Calculations with PBEsol in GPAW gave the shear modulus and density of 13 crystals of four elements. The table shows the results. Unlike the other columns, the mean atomic mass is not computed. It is fixed by the formula.

| crystal | structure | shear modulus (GPa) | mean atomic mass (u) | density (g/cm³) |
|---|---|---|---|---|
| ZnPb2Te2S | P-3m1 | 18.34 | 127.84 | 7.91 |
| Cs2CdPbBr6 | Fm-3m | 9.65 | 106.49 | 4.86 |
| CsSr2AsI2 | P-6m2 | 12.77 | 106.15 | 4.46 |
| Cd3HgSe2S2 | Pmm2 | 16.06 | 94.99 | 5.95 |
| TiAlCuPt | F-43m | 45.39 | 83.37 | 9.78 |
| Rb2Ca2SbAs | P4mm | 10.75 | 74.63 | 3.36 |
| Al2InSbP2 | Cm | 35.06 | 58.75 | 3.97 |
| NbMnAlCo | F-43m | 117.80 | 58.44 | 7.61 |
| TaMo2SiC4 | P3m1 | 58.57 | 56.12 | 7.57 |
| MgZn2CdO4 | Pm | 33.27 | 41.43 | 5.37 |
| YAl2InN4 | P2/m | 125.88 | 39.21 | 6.02 |
| YInSi2O7 | C2 | 58.20 | 33.81 | 4.50 |
| YScAl2O6 | P4/mmm | 135.22 | 28.38 | 4.84 |

The shear modulus is highest for YScAl2O6, at 135.22 GPa. It is lowest for Cs2CdPbBr6, at 9.65 GPa. The shear modulus tends to fall as the mean atomic mass rises. When the mean atomic mass is higher, the shear modulus is mostly lower. ZnPb2Te2S and Rb2Ca2SbAs go against this trend. ZnPb2Te2S has the higher mean atomic mass of the two, 127.84 u against 74.63 u. Yet its shear modulus is higher: 18.34 GPa against 10.75 GPa.